# Crystals that contain antimony: effective electron mass and band gap

This table gives the effective electron mass and band gap of 7 crystals that contain antimony as calculated with PBEsol+D3 in GPAW 26.7.0. Structural relaxation was not part of these runs. It had been done before, with PBE+D3(BJ).

| crystal | structure | electron mass (mₑ) | band gap (eV) |
|---|---|---|---|
| SbI3ClF7 | P1 | 3.101 | 1.54 |
| SbI3F8 | P-1 | 2.881 | 1.49 |
| BiSbI6 | R3 | 0.489 | 2.07 |
| Bi4Sb4TeSe6S5 | Pm | 0.315 | 0.31 |
| Sb2SeSI2 | Pmn2_1 | 0.310 | 1.33 |
| Bi4Sb4Te5Se6S | Pm | 0.179 | 0.31 |
| BiSbTeSe2 | R3m | 0.124 | 0.32 |

Of all crystals in the table, SbI3ClF7 has the largest effective electron mass, at 3.101 mₑ, and BiSbTeSe2 the smallest, at 0.124 mₑ. The effective electron mass and the band gap move mostly in the same direction: a larger effective electron mass usually goes with a larger band gap. The effective electron mass of Bi4Sb4TeSe6S5 is larger than that of BiSbTeSe2, 0.315 mₑ compared with 0.124 mₑ, and still its band gap is smaller: 0.31 eV for Bi4Sb4TeSe6S5, 0.32 eV for BiSbTeSe2. Splitting the table into the 4 crystals that contain selenium and the rest gives mean effective electron mass values of 0.232 mₑ and 2.157 mₑ.